The table below gives the transverse speed of sound, mean nearest-neighbour distance and elastic constant C44 of 14 crystals that contain selenium, all calculated with r2SCAN in GPAW.

| crystal | transverse speed of sound (km/s) | mean nearest-neighbour distance (Å) | C44 (GPa) |
|---|---|---|---|
| CsKMgSe2 (P-4m2) | 1.6 | 2.999 | 6.38 |
| Cs4SeS (R-3m) | 1.2 | 3.559 | 6.40 |
| TlSe (I4/mcm) | 1.3 | 2.891 | 10.85 |
| Cd2TeSe (R3m) | 1.6 | 2.698 | 12.95 |
| Cd3HgSeS3 (P3m1) | 1.7 | 2.566 | 13.30 |
| HgSe (P3_221) | 1.2 | 2.527 | 16.26 |
| Cd2HgTe2Se (I-4m2) | 1.5 | 2.756 | 20.45 |
| In2AgAsSe2 (I-4m2) | 1.8 | 2.631 | 21.09 |
| Zn3HgSeS3 (P3m1) | 2.2 | 2.375 | 22.40 |
| NaCuSe (P4/nmm) | 2.2 | 2.686 | 22.94 |
| SrSe (rock salt) | 2.6 | 3.136 | 22.95 |
| LiGa3As2Se2 (P-4m2) | 2.5 | 2.458 | 28.87 |
| ZnIn2Se4 (P-42m) | 2.0 | 2.509 | 30.73 |
| ZnCdSe2 (I-42d) | 2.0 | 2.503 | 30.93 |

There is a tendency for the elastic constant C44 to be higher in crystals whose transverse speed of sound is higher. Compare CsKMgSe2 with HgSe: transverse speed of sound 1.6 km/s against 1.2 km/s, elastic constant C44 6.38 GPa against 16.26 GPa. The transverse speed of sound of CsKMgSe2 is higher, and still its elastic constant C44 is lower. Whether each of these crystals can actually be made is not something these calculations show. Some are known only on paper.